### Computed formation energy and band gap of selected crystals that contain strontium

Using PBEsol in Quantum ESPRESSO, I worked out the formation energy and band gap for 15 crystals that contain strontium, and these calculated values make up the table below. Unlike the other columns, the mean atomic mass comes straight from the formula rather than from the calculations.

```
crystal                formation energy (eV/atom)  mean atomic mass (u)  band gap (eV)
SrAuO2 (P4/mmm)                           -1.4841                  79.1          0.000
Sr2TiSnO6 (P4/mbm)                        -2.7976                  43.8          2.041
Sr3ZrIrO7 (I4mm)                          -2.5567                  54.9          0.000
BaSrZr2O6 (P4/mmm)                        -3.3681                  50.3          3.229
SrCa6Pb (P4/mmm)                          -0.1564                  66.9          0.000
SrFeAgO3 (P2/m)                           -1.4901                  49.9          0.000
Sr2MgSO6 (Fm-3m)                          -2.3065                  32.8          2.291
Sr5Bi3 (P6_3/mcm)                         -0.9224                 133.1          0.000
Sr2VGaN4 (P4mm)                           -0.8953                  44.0          0.000
SrCaScGeO6 (F-43m)                        -2.6573                  34.1          0.000
NaSrSb (half-Heusler)                     -0.7824                  77.5          1.562
SrZn2SbAs (P3m1)                          -0.5392                  83.0          0.000
BaSrTiNbO6 (P4/mmm)                       -3.1217                  46.2          0.000
SrAu5 (P6/mmm)                            -0.4359                 178.7          0.000
SrBi3 (Cu3Au type)                        -0.4935                 178.6          0.000
```

The data suggest that the mean atomic mass tends to increase with the formation energy, even if not every crystal follows this. One exception concerns Sr2MgSO6 and BaSrZr2O6. The formation energy is higher for Sr2MgSO6 (-2.3065 eV/atom) than for BaSrZr2O6 (-3.3681 eV/atom), while the mean atomic mass of Sr2MgSO6, at 32.8 u, is lower than that of BaSrZr2O6, at 50.3 u.

The formation energy is highest for SrCa6Pb, at -0.1564 eV/atom, and lowest for BaSrZr2O6, at -3.3681 eV/atom. For the 8 crystals that contain oxygen, the average formation energy comes to -2.4728 eV/atom, against -0.6036 eV/atom for the remaining crystals.